The following table covers 17 crystals that contain iodine. Their band gaps are not measured values but results of HSE06 calculations that I carried out with VASP. The structures used here had previously been relaxed with r2SCAN+D3(BJ). The mean atomic mass in the table is not a result of the calculations but follows from the chemical formula.

```
crystal      structure  band gap (eV)  mean atomic mass (u)
SbAsI3Cl3           P3          3.497                  85.5
ZnI2          P4_2/nmc          3.472                 106.4
HgI             I4/mmm          2.253                 163.7
BiI        zinc blende          0.000                 167.9
Hf2P3I3             Pm          0.000                 103.8
HgI2          P4_2/nmc          2.098                 151.5
MgI2          P4_2/nmc          4.321                  92.7
ZrI4             P-43m          3.423                 119.8
BiI          rock salt          0.000                 167.9
SnI4             P-43m          1.836                 125.3
MgI2         CdI2 type          4.481                  92.7
CuTe2I          P2_1/c          1.524                 111.4
CrI2              P2_1          2.271                 101.9
BiI          CsCl type          0.000                 167.9
ZrTiI8              C2          1.958                 115.4
BiI           P6_3/mmc          0.000                 167.9
CdI2          P4_2/nmc          3.170                 122.1
```

Crystals with a higher mean atomic mass mostly have a smaller band gap. Compared with Hf2P3I3, HgI has a higher mean atomic mass, 163.7 u against 103.8 u. Its band gap, however, is larger: 2.253 eV for HgI and 0.000 eV for Hf2P3I3. For ZnI2 3.472 eV, CdI2 3.170 eV, HgI2 2.098 eV, which varies only one element down a group of the periodic table, the band gap falls from each member to the next.